### Calculated effective hole mass, effective electron mass and band gap for crystals that contain scandium

Below are effective hole mass, effective electron mass and band gap for 6 crystals that contain scandium. The values come from BLYP calculations run in SIESTA.

| crystal | structure | hole mass (mₑ) | electron mass (mₑ) | band gap (eV) |
|---|---|---|---|---|
| ScInN2 | Cm | 0.70 | 0.184 | 1.230 |
| ScTaPd2Pb2 | R3m | 0.86 | 0.600 | 0.420 |
| ScTaPd2Si2 | R3m | 0.97 | 1.103 | 0.661 |
| Sc2C3N6 | C2/m | 1.20 | 0.884 | 1.707 |
| Ca2ScNbO6 | P4/mmm | 1.50 | 0.428 | 1.272 |
| ScGa2BiO6 | R3 | 3.06 | 0.794 | 2.259 |

Mostly, the effective hole mass is larger in crystals whose band gap is larger. The tendency does not always hold. For ScInN2, the band gap is larger than for ScTaPd2Pb2 (1.230 eV against 0.420 eV), and still its effective hole mass is smaller (0.70 mₑ against 0.86 mₑ). Of all entries, ScGa2BiO6 shows the largest band gap (2.259 eV) and ScTaPd2Pb2 the smallest (0.420 eV).